Values of mean nearest-neighbour distance and transverse speed of sound for crystals of space group P6_3mc that contain carbon

For 10 crystals of space group P6_3mc that contain carbon, the table gives the mean nearest-neighbour distance and transverse speed of sound as calculated with PET-MAD-S 1.6 in UPET.

```
crystal,mean nearest-neighbour distance (Å),transverse speed of sound (km/s)
ScAuC,2.353,2.091
HfSiC2,1.960,3.117
TaGeC2,2.031,3.319
TaSiC2,1.952,3.727
ZrSiC2,1.956,3.936
Zr2Mo2SiC3,2.264,4.023
TiNbAlC,2.313,4.712
TiSiC2,1.917,5.372
TiSi2C3,1.905,5.943
SiC,1.886,7.312
```

The mean nearest-neighbour distance of ScAuC, 2.353 Å, is the largest in the table, and that of SiC, 1.886 Å, is the smallest. On the whole, the transverse speed of sound falls as the mean nearest-neighbour distance rises, though not in every case.

The tendency does not hold for TiNbAlC and HfSiC2: the mean nearest-neighbour distance of TiNbAlC is larger (2.313 Å against 1.960 Å), but its transverse speed of sound, 4.712 km/s, is higher than that of HfSiC2, 3.117 km/s. The series TiSiC2 1.917 Å, ZrSiC2 1.956 Å, HfSiC2 1.960 Å changes one element down a group, and the mean nearest-neighbour distance increases at each step.